This page collects calculated Poisson's ratio, bulk modulus and volume per atom for 14 crystals that contain magnesium. The calculations used PET-OMAD-S+D3(BJ) as implemented in UPET. Some of these crystals exist only on paper, and calculations of this kind cannot tell whether they can be made.

```
crystal             Poisson's ratio  bulk modulus (GPa)  volume per atom (Å³)
Mg6P3BrCl2 (R32)              0.354                55.2                 22.13
MgBeHgS3 (P3m1)               0.365                68.1                 19.81
MgZn5Al4N8 (C2)               0.297                71.1                 12.01
MgZn2SeS2 (I-4m2)             0.340                69.1                 20.71
Mg2Cd2TeS3 (R3m)              0.373                54.1                 24.93
CaMgPb2P4 (I-4)               0.411                49.4                 27.23
Mg5TeSe4 (I4/m)               0.228                65.4                 20.44
MgCdCl4 (C2/m)                0.276                25.4                 22.19
MgCl2 (R-3m)                  0.283                25.6                 20.98
Mg2Cd2Te3Se (Fmm2)            0.384                43.4                 30.80
Mg3Zn4CdS8 (Pm)               0.358                69.5                 20.49
Mg3Zn2Cd3S8 (Pm)              0.372                65.9                 21.80
Mg4AsBr4Cl (P-6)              0.376                34.2                 26.31
Mg3Zn3Al4N8 (C2)              0.289               140.2                 10.83
```

The volume per atom and the bulk modulus tend to move in opposite directions: where the volume per atom is larger, the bulk modulus is usually lower. An exception appears with Mg2Cd2TeS3, whose volume per atom of 24.93 Å³ exceeds that of MgCl2 (20.98 Å³). Its bulk modulus, 54.1 GPa, is nevertheless higher than that of MgCl2, 25.6 GPa. The bulk modulus is highest for Mg3Zn3Al4N8 and lowest for MgCdCl4, with values of 140.2 GPa and 25.4 GPa. Crystals that contain zinc (5 of them) average 83.2 GPa in bulk modulus, compared with 46.8 GPa for the remaining entries.